# Band gap and mean nearest-neighbour distance in a set of crystals of two elements

The table below lists band gap and mean nearest-neighbour distance for 12 crystals of two elements, all calculated with PBE+D3(BJ) in Quantum ESPRESSO.

```
crystal           band gap (eV)  mean nearest-neighbour distance (Å)
SiO2 (P6_222)             5.625                               1.6188
H2O (C222_1)              5.274                               1.0821
GeC (P6_3mc)              2.106                               1.9788
SnS2 (Fd-3m)              1.041                               2.5814
ZnO (P6_3/mmc)            0.739                               1.8875
BaTl2 (P6_3/mmc)          0.000                               3.2686
LiHg (CsCl type)          0.000                               2.8090
AlSb (rock salt)          0.000                               2.8398
As8Te9 (R-3m)             0.000                               2.8333
CuO (P6_3/mmc)            0.000                               1.8488
TeSe (P2)                 0.000                               2.6184
PbS2 (P4_2/nmc)           0.000                               2.5585
```

Mostly, the crystals with a larger band gap show a smaller mean nearest-neighbour distance. Against the tendency, SnS2 and CuO stand the other way round in mean nearest-neighbour distance: SnS2 has the larger band gap (1.041 eV vs. 0.000 eV), but a mean nearest-neighbour distance of 2.5814 Å, which is larger than 1.8488 Å. Of all entries, BaTl2 shows the largest mean nearest-neighbour distance, 3.2686 Å, and H2O the smallest, 1.0821 Å.